Calculated minimum direct gap and isotopically pure lattice thermal conductivity at 300 K for crystals of space group P6_3/mmc

For 6 crystals of space group P6_3/mmc, minimum direct gap and isotopically pure lattice thermal conductivity at 300 K were calculated with PBEsol using VASP 6.6.1. The results are given below.

```
crystal  minimum direct gap (eV)  lattice thermal conductivity at 300 K, single isotopes (W/(m K))
KZnAs                        0.4                                                               3.2
GaCuO2                       1.6                                                              26.9
Ga2O3                        2.1                                                               6.6
NaBeP                        1.7                                                              14.3
MoN2                         1.3                                                             176.2
NaBeAs                       1.4                                                              10.4
```

The largest minimum direct gap in the table belongs to Ga2O3 (2.1 eV), the smallest to KZnAs (0.4 eV). No clear relation between minimum direct gap and isotopically pure lattice thermal conductivity at 300 K is seen in this table.